# Mean nearest-neighbour distance, formation energy and density in crystals that contain gallium

For 13 crystals that contain gallium I computed the mean nearest-neighbour distance, formation energy and density using MACE-MPA-0 as implemented in MACE 0.3.16. The values are collected below.

```
crystal      structure  mean nearest-neighbour distance (Å)  formation energy (eV/atom)  density (g/cm³)
Ga2SbAs            R3m                                2.541                       -0.22              5.2
Al2GaBP4          Pmm2                                2.259                       -0.34              2.9
Al2GaIn2Sb5       Imm2                                2.714                       -0.14              5.0
GaIn6BN8         P-42m                                1.945                       -0.03              6.7
AlGa3AsN3          R3m                                2.026                       -0.47              5.3
YGa3N4            Amm2                                2.000                       -0.61              5.5
Ca5Ga2As6         Pbam                                2.714                       -0.95              4.1
Cr2GaC        P6_3/mmc                                2.140                       -0.18              6.9
Ga3In3B2N8        P3m1                                1.849                       -0.06              6.1
Mn2GaCo4Ge        R-3m                                2.465                       -0.26              8.6
GaIn5N6             Cm                                2.092                       -0.03              6.6
LaLuGa2O6          R32                                2.048                       -2.80              7.9
MgGaCu2          I-4m2                                2.695                       -0.11              6.4
```

As far as I can tell, the density and the formation energy vary independently in this table.